**Mean nearest-neighbour distance and minimum direct gap across crystals of space group P4/mmm**

What this table holds is the mean nearest-neighbour distance and minimum direct gap of 13 crystals of space group P4/mmm. None of it is measured: every value comes from PBE+U calculations run in the unnamed plane-wave code.

| crystal | mean nearest-neighbour distance (Å) | minimum direct gap (eV) |
|---|---|---|
| Ce3ZrO8 | 2.319 | 2.293 |
| Ba2HfPbO6 | 2.288 | 0.536 |
| Ba2ZrHfO6 | 2.280 | 3.475 |
| Sr2ZrHfO6 | 2.250 | 3.726 |
| Sr2ZrSnO6 | 2.229 | 2.776 |
| Ba2ZrTiO6 | 2.203 | 2.551 |
| Li2ZnSeO | 2.161 | 0.397 |
| Sr2ZrTiO6 | 2.160 | 2.671 |
| ZrTi2Pb3O9 | 2.155 | 2.227 |
| Ti2SnPb3O9 | 2.154 | 2.329 |
| Sr2TiSnO6 | 2.150 | 2.780 |
| Ti3GeO8 | 2.097 | 0.595 |
| Si3GeO8 | 2.002 | 0.894 |

Of all the crystals here, the mean nearest-neighbour distance is largest for Ce3ZrO8 (2.319 Å) and smallest for Si3GeO8 (2.002 Å). As far as this table goes, the mean nearest-neighbour distance and the minimum direct gap have no clear connection. For Li2ZnSeO and ZrTi2Pb3O9 the mean nearest-neighbour distance barely differs (2.161 Å, 2.155 Å), whereas the minimum direct gap clearly does (0.397 eV, 2.227 eV).